## The defect formation energy, outward shift of the neighbours, maximum shift of a host atom and maximum gap near the Fermi level of point defects in crystals that contain iodine

The 7 point defects in crystals that contain iodine in the table below are compared by their defect formation energy, outward shift of the neighbours, maximum shift of a host atom and maximum gap near the Fermi level. Every entry is a calculated value, obtained with PBEsol as implemented in Quantum ESPRESSO 7.5.

| crystal | crystal structure | defect | defect formation energy (eV) | mean outward shift of neighbours (Å) | max. shift of a host atom (Å) | max. gap near the Fermi level (eV) |
|---|---|---|---|---|---|---|
| Ca2MgCdI2N2 | Cmm2 | Mg-on-Cd antisite, cell of 32 atoms | −1.28 | −0.17 | 0.174 | 0.6 |
| CsGeIBr2 | Amm2 | Br-on-I antisite, cell of 30 atoms | −0.39 | −0.09 | 0.136 | 0.5 |
| CuI | zinc blende | Cu vacancy, cell of 31 atoms | −0.51 | −0.07 | 0.066 | 1.4 |
| NaI | rock salt | I vacancy, cell of 31 atoms | 0.95 | −0.02 | 0.023 | 3.0 |
| KI | rock salt | K vacancy, cell of 31 atoms | 4.29 | 0.07 | 0.066 | 3.9 |
| LaIO | P4/nmm | O vacancy, cell of 23 atoms | 6.54 | 0.07 | 0.068 | 2.4 |
| Ca3PI3 | I4_132 | P vacancy, cell of 27 atoms | 4.11 | 0.08 | 0.085 | 1.2 |

Crystals with a larger outward shift of the neighbours tend, on the whole, to have a higher defect formation energy as well. One departure from the rule concerns the P vacancy in Ca3PI3 and the O vacancy in LaIO. Although the P vacancy in Ca3PI3 has the larger outward shift of the neighbours (0.08 Å, compared with 0.07 Å), its defect formation energy of 4.11 eV is lower than the 6.54 eV of the O vacancy in LaIO.

The defect energies apply to neutral defects, with atoms exchanged with the pure elements.